# Calculated minimum direct gaps for crystals of three elements

Calculations with evGW0@PBEsol in VASP gave the minimum direct gaps of 11 crystals of three elements shown in the table. Before the property calculations, each structure was relaxed with HSE06. Unlike the other columns, mean atomic mass does not come from the calculations but from the formula.

| crystal | structure | mean atomic mass (u) | minimum direct gap (eV) |
|---|---|---|---|
| GaCuS2 | I-42d | 49 | 1.884 |
| Ga2B3N5 | Cm | 24 | 5.113 |
| AlAgO2 | P6_3/mmc | 42 | 4.232 |
| InAgO2 | P6_3/mmc | 64 | 2.375 |
| NbAlO4 | C2/m | 31 | 6.473 |
| ScAgO2 | P6_3/mmc | 46 | 4.247 |
| W3MoO12 | I4mm | 52 | 1.387 |
| GaAlAs2 | P3m1 | 62 | 1.723 |
| Ge2Bi2Te5 | Cm | 133 | 0.632 |
| CdSiP2 | I-42d | 51 | 1.894 |
| AlInAs2 | P3m1 | 73 | 1.102 |

The largest value of minimum direct gap belongs to NbAlO4 (6.473 eV), the smallest to Ge2Bi2Te5 (0.632 eV). A higher mean atomic mass mostly goes with a smaller minimum direct gap. The tendency does not hold for InAgO2 compared with GaCuS2. Although InAgO2 has the higher mean atomic mass (64 u, against 49 u for GaCuS2), its minimum direct gap of 2.375 eV is larger than the 1.884 eV of GaCuS2.